### Calculated minimum direct gap and lattice parameter c of crystals of space group Pmn2_1 that contain chlorine

We report here the minimum direct gap and lattice parameter c of 6 crystals of space group Pmn2_1 that contain chlorine, as calculated at the rev-vdW-DF2 level in VASP 6.6.1.

```
crystal  minimum direct gap (eV)   c (Å)
Ge2NCl                     1.032  4.2156
Ga2NCl                     1.682  4.4108
Al2NCl                     0.996  4.4892
GeSnPCl                    1.220  4.7991
In2NCl                     0.951  5.0262
Tl2NCl                     0.727  6.1080
```

In general, the minimum direct gap tends to be smaller where the lattice parameter c is larger. Ga2NCl and Ge2NCl depart from this pattern: with 4.4108 Å against 4.2156 Å, Ga2NCl has the larger lattice parameter c, yet its minimum direct gap of 1.682 eV is larger than the 1.032 eV found for Ge2NCl.

The largest lattice parameter c in the table is that of Tl2NCl (6.1080 Å), and the smallest is that of Ge2NCl (4.2156 Å). In the series Al2NCl 4.4892 Å, Ga2NCl 4.4108 Å, In2NCl 5.0262 Å, Tl2NCl 6.1080 Å, in which a single element is replaced by the next one down its group, the lattice parameter c does not change monotonically.